Here are 11 crystals of space group C2/c that contain oxygen. The columns show formation energy, band gap on the k-point mesh and maximum atomic spin moment. These are calculated values. The method is PBE+U, and the program is VASP. A gap below 0.1 eV counts as zero. The mean atomic mass comes straight from the chemical formula. It is not part of the calculations. Not all of these crystals may be possible to make. Calculations of this kind cannot tell. Some are known only on paper.

| crystal | formation energy (eV/atom) | mean atomic mass (u) | gap on the k-point mesh (eV) | max. spin moment of an atom (μB) |
|---|---|---|---|---|
| LiCrSi2O6 | -2.93 | 21.1 | 3.2 | 2.93 |
| NaVSi2O6 | -2.95 | 22.6 | 2.3 | 1.89 |
| CaMn2Al2O7 | -2.73 | 26.3 | 0.9 | 3.87 |
| CrNiSiO5 | -2.25 | 27.3 | 0.6 | 2.23 |
| MgMnGeO5 | -2.19 | 29.0 | 0.9 | 3.13 |
| MnZnCrO4 | -2.12 | 33.8 | 1.2 | 3.87 |
| VCu2AgO4 | -1.34 | 43.7 | 1.1 | 0.00 |
| Mn2Te3O8 | -1.74 | 47.7 | 2.6 | 4.62 |
| V2TlAgO6 | -1.90 | 51.0 | 2.1 | 0.00 |
| Sr3NiBiO6 | -2.24 | 57.0 | 0.3 | 1.03 |
| CrNiBi2O6 | -1.67 | 62.5 | 0.3 | 2.28 |

- The top value of the formation energy belongs to VCu2AgO4: -1.34 eV/atom. The bottom value belongs to NaVSi2O6: -2.95 eV/atom.
- A higher mean atomic mass mostly goes with a higher formation energy. The link is not strict.
- Sr3NiBiO6 and VCu2AgO4 break this trend. Sr3NiBiO6 has the higher mean atomic mass of the two, 57.0 u against 43.7 u. Yet its formation energy is lower: -2.24 eV/atom against -1.34 eV/atom.
- Averages help here. The 3 crystals that contain silicon reach a mean formation energy of -2.71 eV/atom. The rest give a mean of -1.99 eV/atom.